# Elastic constant C44 and Young's modulus across crystals of two elements

The table below lists elastic constant C44 and Young's modulus for 8 crystals of two elements. These are calculated values, obtained with PET-OMAD-S using UPET 0.3.1.

<table>
<tr><th>crystal</th><th>structure</th><th>C44 (GPa)</th><th>Young's modulus (GPa)</th></tr>
<tr><td>GeC3</td><td>P-4m2</td><td>246.5</td><td>520.92</td></tr>
<tr><td>HgS</td><td>wurtzite</td><td>11.2</td><td>37.07</td></tr>
<tr><td>YAu</td><td>CsCl type</td><td>37.8</td><td>91.50</td></tr>
<tr><td>Ti3Hg</td><td>Pm-3n</td><td>65.9</td><td>183.38</td></tr>
<tr><td>Pd3Si2</td><td>P-3m1</td><td>17.5</td><td>72.89</td></tr>
<tr><td>Li5Hg</td><td>P-6m2</td><td>6.7</td><td>15.00</td></tr>
<tr><td>NbMo</td><td>CsCl type</td><td>41.6</td><td>155.72</td></tr>
<tr><td>ReW</td><td>CsCl type</td><td>133.9</td><td>250.62</td></tr>
</table>

There is no exception here: the sequence by Young's modulus matches the sequence by elastic constant C44 entry for entry. Looking at the Young's modulus, the range runs from 15.00 GPa for Li5Hg up to 520.92 GPa for GeC3. Among the crystals, 3 contain mercury. Their average Young's modulus is 78.48 GPa, against 218.33 GPa for the rest of the table.